Crystals that contain sulfur: band gap, Poisson's ratio and longitudinal speed of sound

The table lists band gap, Poisson's ratio and longitudinal speed of sound for 9 crystals that contain sulfur. All values were calculated with LDA in GPAW 26.7.0.

| crystal | band gap (eV) | Poisson's ratio | longitudinal speed of sound (km/s) |
|---|---|---|---|
| HgS (zinc blende) | 0.00 | 0.392 | 3.3 |
| Hg4TeS3 (P-43m) | 0.00 | 0.391 | 3.2 |
| Hg4Te3S (P-43m) | 0.00 | 0.380 | 2.9 |
| AgAuS (Cmcm) | 0.21 | 0.378 | 2.7 |
| BeGaAgS3 (P-1) | 1.84 | 0.346 | 4.7 |
| Zn2CdS3 (I-4m2) | 1.57 | 0.337 | 5.1 |
| Ba2SnS3 (P-3m1) | 1.32 | 0.289 | 4.4 |
| K2Li2TeS (Imma) | 2.69 | 0.263 | 4.0 |
| K2Li2SeS (Imma) | 2.93 | 0.258 | 4.7 |

The Poisson's ratio ranges from 0.258 for K2Li2SeS to 0.392 for HgS. Where the Poisson's ratio is higher, the band gap is usually smaller. Against this trend, the band gap of BeGaAgS3 (1.84 eV) is larger than that of Ba2SnS3 (1.32 eV), even though the Poisson's ratio of BeGaAgS3 (0.346) is higher than that of Ba2SnS3 (0.289). The mean Poisson's ratio is 0.388 for the 3 crystals that contain mercury and 0.312 for all others.